### Table of lattice parameter c and formation energy for crystals of space group I-42d that contain selenium

The table lists 13 crystals of space group I-42d that contain selenium together with their lattice parameter c and formation energy, as calculated with PET-OMat-S in UPET. Unlike the other columns, the mean atomic mass comes straight from the formula rather than from the calculations.

| crystal | c (Å) | mean atomic mass (u) | formation energy (eV/atom) |
|---|---|---|---|
| MgHgSe2 | 12.337 | 96 | -0.710 |
| InAgSe2 | 12.013 | 95 | -0.429 |
| Zn2TeSe | 11.904 | 84 | -0.581 |
| GaAgSe2 | 11.243 | 84 | -0.453 |
| MgCdSe2 | 12.228 | 74 | -0.938 |
| LiInSe2 | 11.815 | 70 | -0.885 |
| ScCuSe2 | 11.908 | 67 | -0.970 |
| NaGaSe2 | 9.998 | 63 | -0.860 |
| SiSe2 | 9.077 | 62 | -0.422 |
| MgZnSe2 | 11.697 | 62 | -0.973 |
| Ga2SiSe | 11.618 | 62 | -0.250 |
| CuBSe2 | 9.681 | 58 | -0.108 |
| Mg2SeS | 11.667 | 40 | -1.331 |

Where the lattice parameter c is larger, the mean atomic mass is usually higher too. Compare ScCuSe2 with GaAgSe2. The lattice parameter c is larger for ScCuSe2 (11.908 Å against 11.243 Å), but the mean atomic mass of ScCuSe2 is lower (67 u against 84 u). The lattice parameter c is largest for MgHgSe2 and smallest for SiSe2, with values of 12.337 Å and 9.077 Å. The mean lattice parameter c is 11.982 Å among the 4 crystals that contain magnesium and 11.029 Å among those that don't. The lattice parameter c barely separates InAgSe2 from ScCuSe2, at 12.013 Å and 11.908 Å, while the mean atomic mass does, at 95 u and 67 u.